Volumes per atom in a set of crystals that contain oxygen

The table below lists the volumes per atom of 12 crystals that contain oxygen, as calculated with revPBE in GPAW. The column for mean atomic mass follows from the formula of each crystal and does not depend on the calculations.

| crystal | mean atomic mass (u) | volume per atom (Å³) |
|---|---|---|
| Cu2O (Pn-3m) | 47.70 | 13.86 |
| ZnO (wurtzite) | 40.69 | 12.71 |
| ZrO2 (fluorite) | 41.07 | 11.25 |
| CdO (rock salt) | 64.20 | 13.83 |
| BaTiO3 (P4mm) | 46.64 | 13.92 |
| Ag2O (Pn-3m) | 77.25 | 19.29 |
| RhO2 (fluorite) | 44.97 | 10.17 |
| CoO (WC type) | 37.47 | 9.70 |
| CuO (CsCl type) | 39.77 | 9.42 |
| SnO2 (P4_2/mnm) | 50.24 | 12.71 |
| CoO (rock salt) | 37.47 | 9.86 |
| FeO (rock salt) | 35.92 | 10.29 |

- A higher mean atomic mass is usually accompanied by a larger volume per atom in this table.
- Not every crystal fits. CuO has a higher mean atomic mass than FeO (39.77 u against 35.92 u), but a smaller volume per atom (9.42 Å³ against 10.29 Å³).
- Among the crystals in the table, Ag2O has the largest volume per atom, at 19.29 Å³, while CuO has the smallest, at 9.42 Å³.

Calculations with revPBE usually yield slightly larger volumes than measurement, and correspondingly slightly lower densities.